**Crystals that contain antimony and their calculated minimum direct gap, effective electron mass and mean nearest-neighbour distance**

Gathered in the table are 12 crystals that contain antimony, together with their minimum direct gap, effective electron mass and mean nearest-neighbour distance as calculated with VASP 6.6.1 using PBE.

```
crystal      structure  minimum direct gap (eV)  electron mass (mₑ)  mean nearest-neighbour distance (Å)
Li2BiSbF12         P-1                      2.9                 2.0                                 1.99
Rb6SbPTe8         Amm2                      0.4                 0.7                                 3.00
Sr2ScSbO6         I4/m                      3.4                 0.6                                 2.14
BiSbS3              C2                      1.6                 0.5                                 2.54
LiSbTe2            R3m                      0.7                 0.4                                 2.82
Al5Sb2As2P        Imm2                      0.6                 0.4                                 2.49
B3Sb2As           P3m1                      0.6                 0.3                                 2.18
Al4SbAs2P         Pmm2                      0.8                 0.3                                 2.46
B6Sb              R-3m                      2.3                 0.2                                 1.82
K2TaSbO6        P4/mmm                      1.1                 0.2                                 2.17
Cs2LiSbBr6        Amm2                      0.6                 0.1                                 2.93
Al8GaInSb10         Cm                      0.7                 0.1                                 2.70
```

Of the crystals in the table, Sr2ScSbO6 has the largest minimum direct gap, at 3.4 eV, while Rb6SbPTe8 has the smallest, at 0.4 eV. Taken together, the entries show the minimum direct gap falling as the mean nearest-neighbour distance grows in most cases, so that a larger mean nearest-neighbour distance mostly goes with a smaller minimum direct gap.

A counterexample is provided by BiSbS3, whose mean nearest-neighbour distance is larger than that of B3Sb2As (2.54 Å against 2.18 Å) while its minimum direct gap is larger (1.6 eV against 0.6 eV). A further exception is found in LiSbTe2 and Al5Sb2As2P: LiSbTe2 has the larger mean nearest-neighbour distance (2.82 Å against 2.49 Å), yet its minimum direct gap of 0.7 eV is larger than the 0.6 eV of Al5Sb2As2P. Sr2ScSbO6 and B3Sb2As have nearly the same mean nearest-neighbour distance, 2.14 Å and 2.18 Å, but clearly different minimum direct gaps, 3.4 eV and 0.6 eV.